Below are minimum direct gap and electron affinity of 11 sheets that contain germanium. The values come from HSE06 calculations run in VASP. The crystal structures used here had been relaxed with rev-vdW-DF2.

```
crystal                        form  minimum direct gap (eV)  electron affinity (eV)
Ge2BiSbSe5  turned 180°, Se over Sb                     0.69                    4.65
La2GeI2                single layer                     0.81                    4.35
GeSe                       4 layers                     1.38                    3.52
Sc2Ge2Se5              single layer                     1.39                    4.73
Sc2Ge2S5                   2 layers                     1.42                    4.80
GeC                        3 layers                     1.43                    3.90
Ge3SnSe4                   2 layers                     1.61                    3.57
Ge2SeS                 single layer                     2.14                    3.03
GeSnS3                     2 layers                     2.35                    3.63
GeS                    single layer                     2.53                    3.04
TiGeO3                 single layer                     3.21                    3.47
```

Electron affinity is largest for Sc2Ge2S5, at 4.80 eV, and smallest for Ge2SeS, at 3.03 eV. Minimum direct gap and electron affinity tend to move in opposite directions: where minimum direct gap is larger, electron affinity is usually smaller. The tendency does not hold for Sc2Ge2S5 and La2GeI2. Despite a larger minimum direct gap (1.42 eV against 0.81 eV), Sc2Ge2S5 has a larger electron affinity, 4.80 eV against 4.35 eV. Compare GeSe and Sc2Ge2Se5: minimum direct gap nearly equal at 1.38 eV and 1.39 eV, electron affinity well apart at 3.52 eV and 4.73 eV.